The density, mean nearest-neighbour distance and formation energy of crystals of three elements

Using CP2K and the LDA method, we computed the density, mean nearest-neighbour distance and formation energy for 9 crystals of three elements, and the table gathers them in one place.

<table>
<tr><th>crystal</th><th>structure</th><th>density (g/cm³)</th><th>mean nearest-neighbour distance (Å)</th><th>formation energy (eV/atom)</th></tr>
<tr><td>Mg3NF3</td><td>Pm-3m</td><td>3.24</td><td>2.10</td><td>-2.7152</td></tr>
<tr><td>Si3GeC2</td><td>Cm</td><td>3.90</td><td>1.95</td><td>0.1889</td></tr>
<tr><td>Mg3GeO4</td><td>Cm</td><td>4.14</td><td>1.99</td><td>-2.3185</td></tr>
<tr><td>Si3SnC4</td><td>P3m1</td><td>4.60</td><td>1.89</td><td>0.1381</td></tr>
<tr><td>Al4SbAs3</td><td>Pm-3m</td><td>4.95</td><td>2.67</td><td>-0.1492</td></tr>
<tr><td>MgSnN2</td><td>P3m1</td><td>5.19</td><td>2.02</td><td>-0.4857</td></tr>
<tr><td>In4As3P</td><td>Pc</td><td>5.51</td><td>2.57</td><td>-0.2097</td></tr>
<tr><td>Sb4Te3Se3</td><td>P2/m</td><td>6.45</td><td>2.89</td><td>-0.1671</td></tr>
<tr><td>Mo2TeSe3</td><td>P-3m1</td><td>7.38</td><td>2.55</td><td>-0.5375</td></tr>
</table>

The formation energy ranges from -2.7152 eV/atom for Mg3NF3 up to 0.1889 eV/atom for Si3GeC2. There is no evident pattern connecting the mean nearest-neighbour distance with the formation energy among these crystals. If we separate the 3 crystals that contain magnesium from the rest, the mean formation energy comes to -1.8398 eV/atom for that group and -0.1227 eV/atom for the others.

Volumes calculated with LDA tend to be a little smaller than measured ones, so the densities come out a little high.